## Computed minimum direct gap and ionisation energy across films that contain selenium

Using the unnamed code with r2SCAN, the minimum direct gap and ionisation energy were calculated for 20 films that contain selenium, and the table below gives the values. Relaxed structures were taken from a prior step with PBEsol.

\begin{tabular}{lrrrr}
\hline
crystal & crystal structure & film & minimum direct gap (eV) & ionisation energy (eV) \\
\hline
GeBi2Te2Se2(10-11) & R-3m & 3.6 Å & 0.315 & 4.49 \\
InCuSe2(11-20) & R3m & 6.1 Å & 0.512 & 4.95 \\
PbSe(110) & rock salt & 17.5 Å & 0.921 & 4.76 \\
ZnBe2CdTe3Se(010) & Cm & 4.1 Å & 3.112 & 5.83 \\
Pb3TeSeS(11-20) & P3m1 & 6.5 Å & 0.984 & 4.62 \\
PdSeS(010) & Pca2\_1 & 5.7 Å & 1.128 & 5.46 \\
Zn4Se3S(11-20) & R3m & 3.9 Å & 3.022 & 6.08 \\
MgCdSeS(11-20) & P3m1 & 8.3 Å & 2.863 & 6.56 \\
Sn2Pb3Te4Se(100) & I4mm & 8.9 Å & 0.673 & 4.61 \\
ZnHgTeSe(11-20) & R3m & 8.6 Å & 1.259 & 5.51 \\
CdSe(10-10) & wurtzite & 18.6 Å & 1.409 & 5.94 \\
Bi2Se3(010) & Pnma & 8.2 Å & 1.587 & 5.71 \\
GaCuSe2(110) & I-42d & 17.7 Å & 1.071 & 5.20 \\
Pt2TeSe2S(010) & Cm & 3.8 Å & 0.796 & 4.94 \\
TaInSe2S2(001) & P2\_1/c & 12.7 Å & 0.553 & 6.05 \\
Sn3Te2Se(10-10) & P-3m1 & 15.1 Å & 0.229 & 4.27 \\
Mg5Se2S3(010) & Cm & 6.1 Å & 3.408 & 6.20 \\
ZnHg4Te4Se(11-20) & R3m & 9.0 Å & 1.029 & 5.21 \\
Pb4TeSe2S(110) & P4mm & 15.4 Å & 0.665 & 4.40 \\
HfSe2(001) & P2\_1/c & 6.5 Å & 1.461 & 6.31 \\
\hline
\end{tabular}

In most cases, a crystal with a higher ionisation energy also has a larger minimum direct gap. Compared with GaCuSe2(110), TaInSe2S2(001) has the higher ionisation energy (6.05 eV against 5.20 eV). Even so, its minimum direct gap is smaller: 0.553 eV against 1.071 eV. Likewise, HfSe2(001) has a higher ionisation energy than ZnBe2CdTe3Se(010) (6.31 eV versus 5.83 eV), while its minimum direct gap is smaller, with 1.461 eV for HfSe2(001) against 3.112 eV for ZnBe2CdTe3Se(010). Close in ionisation energy (6.08 eV and 6.05 eV), the crystals Zn4Se3S(11-20) and TaInSe2S2(001) are far apart in minimum direct gap, at 3.022 eV and 0.553 eV.